Crystals that contain fluorine: volume per atom and density

For 13 crystals that contain fluorine, the table gives the volume per atom and density calculated with PBE in VASP. No calculation is involved in the mean atomic mass, which is taken from the formula.

| crystal | volume per atom (Å³) | density (g/cm³) | mean atomic mass (u) |
|---|---|---|---|
| Bi3F (P6/mmm) | 29.90 | 8.97 | 161 |
| SiF (rock salt) | 15.83 | 2.47 | 24 |
| PbF2 (Imm2) | 18.01 | 7.54 | 82 |
| Ge2F3 (R-3m) | 16.10 | 4.17 | 40 |
| TiBrF3 (R3m) | 27.23 | 2.25 | 37 |
| WF (zinc blende) | 14.35 | 11.74 | 101 |
| TiClF (Cmmm) | 21.57 | 2.63 | 34 |
| Li3F (P31m) | 14.38 | 1.15 | 10 |
| LiCrF3 (cubic perovskite) | 13.67 | 2.82 | 23 |
| TaBr3F (Pm-3m) | 21.97 | 6.65 | 88 |
| NaGa2F3 (R-3m) | 17.31 | 3.51 | 37 |
| RbCdF3 (cubic perovskite) | 18.24 | 4.64 | 51 |
| HfF5 (P-62m) | 9.91 | 7.64 | 46 |

The highest density in the table belongs to WF (11.74 g/cm³), the lowest to Li3F (1.15 g/cm³). Mean atomic mass and density tend to rise together here: a higher density mostly comes with a higher mean atomic mass. One exception is LiCrF3: its density is higher than that of TiBrF3 (2.82 g/cm³ against 2.25 g/cm³), yet its mean atomic mass is lower (23 u against 37 u). Comparing TiBrF3 and LiCrF3, the heavier atoms of TiBrF3 would raise its density, but they take up more room (27.23 Å³ against 13.67 Å³ per atom). As density is the mean atomic mass over the volume per atom, this makes TiBrF3 the less dense of the two.